The data set covers 15 crystals that contain carbon. For each crystal it gives elastic constant C11 and maximum zone-centre phonon frequency without LO shift, calculated with PET-OMat-S using UPET.

```json
[
  {"crystal": "Na6CS", "structure": "P-6m2", "C11 (GPa)": 18.0, "max. phonon at Γ, no LO shift (cm⁻¹)": 312.04},
  {"crystal": "Ta2Nb2CN3", "structure": "P4/mmm", "C11 (GPa)": 600.4, "max. phonon at Γ, no LO shift (cm⁻¹)": 562.37},
  {"crystal": "Nb2PbC", "structure": "P6_3/mmc", "C11 (GPa)": 236.4, "max. phonon at Γ, no LO shift (cm⁻¹)": 596.70},
  {"crystal": "Ga2CS", "structure": "R3m", "C11 (GPa)": 196.2, "max. phonon at Γ, no LO shift (cm⁻¹)": 598.65},
  {"crystal": "ZrMoSiC", "structure": "R3m", "C11 (GPa)": 225.4, "max. phonon at Γ, no LO shift (cm⁻¹)": 602.58},
  {"crystal": "HfNbSiC", "structure": "R3m", "C11 (GPa)": 246.5, "max. phonon at Γ, no LO shift (cm⁻¹)": 608.06},
  {"crystal": "TaV2C2", "structure": "P6_3/mmc", "C11 (GPa)": 378.9, "max. phonon at Γ, no LO shift (cm⁻¹)": 644.38},
  {"crystal": "HfAl2W3C2", "structure": "P3m1", "C11 (GPa)": 306.9, "max. phonon at Γ, no LO shift (cm⁻¹)": 657.24},
  {"crystal": "Nb5C6", "structure": "P6_3/mcm", "C11 (GPa)": 414.8, "max. phonon at Γ, no LO shift (cm⁻¹)": 678.46},
  {"crystal": "Hf3NbC4", "structure": "R-3m", "C11 (GPa)": 469.1, "max. phonon at Γ, no LO shift (cm⁻¹)": 685.65},
  {"crystal": "WMoC", "structure": "I4_1md", "C11 (GPa)": 601.7, "max. phonon at Γ, no LO shift (cm⁻¹)": 717.88},
  {"crystal": "Ge3C", "structure": "P-6m2", "C11 (GPa)": 98.9, "max. phonon at Γ, no LO shift (cm⁻¹)": 726.71},
  {"crystal": "HfSi3Ge2C2", "structure": "R3m", "C11 (GPa)": 190.7, "max. phonon at Γ, no LO shift (cm⁻¹)": 778.71},
  {"crystal": "SiSnC2", "structure": "I-42d", "C11 (GPa)": 275.7, "max. phonon at Γ, no LO shift (cm⁻¹)": 780.61},
  {"crystal": "TaAlC2", "structure": "P6_3mc", "C11 (GPa)": 286.6, "max. phonon at Γ, no LO shift (cm⁻¹)": 803.07}
]
```

The elastic constant C11 ranges from 18.0 GPa for Na6CS to 601.7 GPa for WMoC. The maximum zone-centre phonon frequencies without LO shift and the elastic constants C11 in this table are not clearly related. The 3 crystals that contain tantalum have a mean elastic constant C11 of 422.0 GPa. The others have a mean of 273.4 GPa.